Below are 11 crystals of space group I-42d. Their Young's modulus, Debye temperature and lattice parameter a come from calculations with PET-OMat-S+D3(BJ) in UPET 0.3.1.

| crystal | Young's modulus (GPa) | elastic Debye temperature (K) | a (Å) |
|---|---|---|---|
| MgSiP2 | 85 | 455.67 | 5.72 |
| CdPbAs2 | 36 | 153.39 | 6.19 |
| Cd2SeS | 42 | 192.03 | 6.00 |
| Hf2InPt2Sb | 177 | 275.91 | 6.31 |
| LiInS2 | 45 | 261.39 | 5.64 |
| Zn2TeSe | 62 | 235.52 | 5.88 |
| Cd2TeS | 36 | 168.41 | 6.20 |
| In2GeTe | 48 | 191.23 | 6.38 |
| LiBS2 | 96 | 540.50 | 5.32 |
| GaAuTe2 | 52 | 175.51 | 6.24 |
| Ti2GaPt2Sb | 150 | 297.95 | 6.06 |

We split the table into two groups. The 3 crystals that contain cadmium have a mean Young's modulus of 38 GPa. The others average 89 GPa. Crystals with a higher Debye temperature mostly have a higher Young's modulus as well. This is a trend, not a strict rule.

The trend does not hold for MgSiP2 and Hf2InPt2Sb. MgSiP2 has a Debye temperature of 455.67 K and Hf2InPt2Sb one of 275.91 K. Still, the Young's modulus of MgSiP2 is lower: 85 GPa against 177 GPa. Cd2SeS and GaAuTe2 do not follow the trend either. The Young's modulus of Cd2SeS (42 GPa) is lower than the Young's modulus of GaAuTe2 (52 GPa). This is even though the Debye temperature of Cd2SeS (192.03 K) is higher than that of GaAuTe2 (175.51 K).